Using SIESTA with PBE+U, we calculated the band gap, volume per atom, effective electron mass and effective hole mass of 7 crystals that contain vanadium. The results are tabulated here.

```
crystal         band gap (eV)  volume per atom (Å³)  electron mass (mₑ)  hole mass (mₑ)
NbVO5 (Pmn2_1)           1.79                  13.5                1.52           2.280
TaNb2VO10 (Pm)           1.72                  13.8                1.80           2.179
LuV2BiO8 (I-4)           2.58                  12.6                2.71           1.391
VCdBiO6 (P-1)            0.45                  14.1                0.89           1.447
VF2 (rutile)             1.97                  13.3                0.54           3.101
NbVO5 (Cm)               1.84                  13.5                1.47           2.151
YV2InO8 (I-4)            1.97                  11.9                1.74           2.481
```

Across the set, volume per atom spans 11.9 Å³ (YV2InO8) to 14.1 Å³ (VCdBiO6). Crystals with a larger volume per atom tend to have a smaller band gap. Compared with YV2InO8, LuV2BiO8 has a larger volume per atom (12.6 Å³ versus 11.9 Å³) and yet a larger band gap (2.58 eV versus 1.97 eV).